## Density of states near the Fermi level and work function across films with (101) faces

Here we report the density of states near the Fermi level and work function for 9 films with (101) faces, all calculated with PBE using VASP 6.6.1.

| crystal | crystal structure | film | DOS within 0.2 eV of the Fermi level (states/eV per atom) | work function (eV) |
|---|---|---|---|---|
| Sn(101) | I4_1/amd | 11.3 Å | 0.5 | 3.972 |
| PdPb2(101) | I4/mcm | 11.3 Å | 0.5 | 3.977 |
| BaNi2P2(101) | I4/mmm | 7.5 Å | 0.8 | 4.035 |
| MgZnPd2(101) | – | 9 Å, Mg at the surface | 0.3 | 4.116 |
| CoSn2(101) | I4/mcm | 6.2 Å | 0.8 | 4.229 |
| MoN(101) | – | 8 Å, Mo at the surface | 0.7 | 4.369 |
| MnGa(101) | – | 9 Å, Ga at the surface | 0.7 | 4.515 |
| AgAu(101) | P4/mmm | 7.2 Å | 0.3 | 4.736 |
| Ni2B(101) | I4/mcm | 6.5 Å | 0.7 | 4.850 |

In these data, the work function does not follow the density of states near the Fermi level in any clear way. At 4.850 eV, the work function of Ni2B(101) is the largest in the table. Sn(101) sits at the other end with 3.972 eV.